Crystals of space group R32 that contain oxygen: density, lattice parameter a and band gap

This table holds calculated density, lattice parameter a and band gap for 6 crystals of space group R32 that contain oxygen. The method is r2SCAN+D3(BJ), the unnamed program. The formula alone fixes the mean atomic mass, so it is not a result of the calculations.

```json
[
  {"crystal": "LaYAl2O6", "density (g/cm³)": 6.0, "a (Å)": 5.303, "mean atomic mass (u)": 37.8, "band gap (eV)": 5.060},
  {"crystal": "ScGa3O6", "density (g/cm³)": 5.8, "a (Å)": 5.057, "mean atomic mass (u)": 35.0, "band gap (eV)": 3.947},
  {"crystal": "YTlO3", "density (g/cm³)": 7.8, "a (Å)": 5.733, "mean atomic mass (u)": 68.3, "band gap (eV)": 1.540},
  {"crystal": "YInO3", "density (g/cm³)": 6.1, "a (Å)": 5.616, "mean atomic mass (u)": 50.3, "band gap (eV)": 3.296},
  {"crystal": "GaInO3", "density (g/cm³)": 7.0, "a (Å)": 5.257, "mean atomic mass (u)": 46.5, "band gap (eV)": 2.428},
  {"crystal": "AlInO3", "density (g/cm³)": 6.0, "a (Å)": 5.169, "mean atomic mass (u)": 38.0, "band gap (eV)": 3.313}
]
```

As a rule, where the lattice parameter a is larger, the mean atomic mass is higher too. Against this tendency, LaYAl2O6 has a larger lattice parameter a than GaInO3 (5.303 Å against 5.257 Å) and yet a lower mean atomic mass (37.8 u against 46.5 u).